We look at the defect formation energy and maximum gap near the Fermi level of 14 point defects in crystals that contain sulfur. The numbers are calculated, not measured. The method is PBE, and the program is GPAW.

```
crystal	crystal structure	defect	defect formation energy (eV)	max. gap near the Fermi level (eV)
Mg2SeS	R-3m	Mg vacancy, cell of 27 atoms	4.190	2.18
GaInS2	–	Ga-on-In antisite, sheet, cell of 36 atoms	-0.342	1.76
LiAuS	Fddd	Li vacancy, cell of 23 atoms	2.678	1.66
ZnAlInS4	R3m	In-on-Zn antisite, cell of 28 atoms	1.125	1.36
Cd2SeS	P3m1	S vacancy, cell of 35 atoms	2.795	1.29
Al2CS	R3m	S vacancy, −2% biaxial strain in the (0001) plane, cell of 27 atoms	2.805	0.89
Al4InCuS8	R3m	Cu-on-S antisite (next to 2 Al, 1 Cu and 1 In), cell of 28 atoms	3.215	0.83
Zn3Cd2S5	R3m	Zn interstitial, cell of 31 atoms	2.211	0.74
ZnIn2S4	spinel	S vacancy, cell of 27 atoms	2.240	0.72
SnS2	–	S vacancy, sheet, cell of 35 atoms	0.970	0.70
Zn4TeSeS2	Pm	Zn-on-Te antisite, cell of 32 atoms	2.841	0.70
ZnCdHgS3	P3m1	Hg-on-Zn antisite, +2% biaxial strain in the (0001) plane, cell of 24 atoms	0.961	0.40
Pb2SeS	R-3m	S-on-Pb antisite, cell of 28 atoms	2.399	0.30
Cd3TeSeS	P3m1	Se interstitial, cell of 25 atoms	1.238	0.24
```

For these crystals, the maximum gap near the Fermi level and the defect formation energy appear unrelated. The Mg vacancy in Mg2SeS has the largest maximum gap near the Fermi level here, 2.18 eV. The Se interstitial in Cd3TeSeS has the smallest, 0.24 eV.

The defect energies use the pure elements as the source and sink of atoms. The defects themselves are neutral.